Calculated density of states near the Fermi level and work function of films with (010) faces

For 13 films with (010) faces, we worked out the density of states near the Fermi level and work function. The method was r2SCAN, and the program was VASP. The table shows the values. The structures used here come from an earlier relaxation with PBE.

| crystal | crystal structure | film | DOS within 0.2 eV of the Fermi level (states/eV per atom) | work function (eV) |
|---|---|---|---|---|
| ZrTa2C3(010) | Immm | 4.6 Å | 0.349 | 3.01 |
| NiPdGe(010) | Amm2 | 11.1 Å | 0.370 | 4.69 |
| SrPb(010) | Cmcm | 18.6 Å | 0.381 | 2.23 |
| PtIrSi2(010) | P2_1/m | 7.2 Å | 0.401 | 4.92 |
| Al6Co(010) | Immm | 3.8 Å | 0.425 | 4.26 |
| Ti5CN4(010) | Immm | 4.3 Å | 0.473 | 2.63 |
| ZrSn2(010) | Fddd | 12.1 Å | 0.492 | 4.47 |
| CuSe2(010) | Pnnm | 12.5 Å | 0.512 | 5.29 |
| NiPdSiGe(010) | Pmn2_1 | 11.5 Å | 0.519 | 4.84 |
| CoNiSiGe(010) | Pmn2_1 | 16.0 Å | 0.598 | 4.82 |
| MgAl2(010) | Cmmm | 6.3 Å | 0.636 | 3.98 |
| TiSiGe(010) | Imm2 | 5.2 Å | 0.681 | 4.20 |
| TiMo2(010) | Fmmm | 6.9 Å | 1.289 | 4.69 |

The highest density of states near the Fermi level belongs to TiMo2(010), with 1.289 states/eV per atom. The lowest density of states near the Fermi level belongs to ZrTa2C3(010), with 0.349 states/eV per atom. Looking at the work function and the density of states near the Fermi level together, we find no clear relation between them. The 3 crystals that contain titanium have a mean density of states near the Fermi level of 0.814 states/eV per atom. For the rest, the mean is 0.468 states/eV per atom.